### Results: net spin moment per atom and band gap of crystals of three elements

For 8 crystals of three elements, we calculated the net spin moment per atom and band gap with HSEsol in VASP, and the results are collected below. The crystal structures were relaxed beforehand with PBEsol.

| crystal | structure | net moment per atom (μB) | band gap (eV) |
|---|---|---|---|
| Ni3SeO6 | R3 | 0.60 | 1.7 |
| K2MoCl6 | Fm-3m | 0.22 | 0.0 |
| FeCN2 | P-6m2 | 0.00 | 0.0 |
| BaRuO3 | cubic perovskite | 0.43 | 0.0 |
| Rb2MnF6 | Fm-3m | 0.33 | 5.6 |
| NaCoF4 | Cmmm | 0.67 | 4.0 |
| InMo4Se8 | F-43m | 0.08 | 0.0 |
| ZnCuO2 | P-4m2 | 0.25 | 0.0 |

NaCoF4 has the largest net spin moment per atom in the table, at 0.67 μB, while FeCN2 has the smallest net spin moment per atom, at 0.00 μB. There is a general tendency here: where the net spin moment per atom is larger, the band gap is usually larger as well. This does not hold for Ni3SeO6 and Rb2MnF6. The net spin moment per atom of Ni3SeO6 is larger (0.60 μB against 0.33 μB), but its band gap of 1.7 eV is smaller than the 5.6 eV of Rb2MnF6.